The table below lists the minimum direct gap and lattice parameter a of 6 crystals of the CdI2 type, which we calculate with LDA in VASP 6.6.1.

\begin{tabular}{lrr}
\hline
crystal & minimum direct gap (eV) & a (Å) \\
\hline
BeCl2 & 6.18 & 3.1922 \\
HfS2 & 1.57 & 3.5560 \\
SnSe2 & 0.68 & 3.8085 \\
SnO2 & 1.88 & 3.1879 \\
ZrS2 & 1.29 & 3.5990 \\
SnS2 & 1.60 & 3.6349 \\
\hline
\end{tabular}

In most cases, a larger lattice parameter a goes together with a smaller minimum direct gap. Compare BeCl2 with SnO2: BeCl2 has the larger lattice parameter a, 3.1922 Å against 3.1879 Å, while its minimum direct gap of 6.18 eV is larger than the 1.88 eV of SnO2.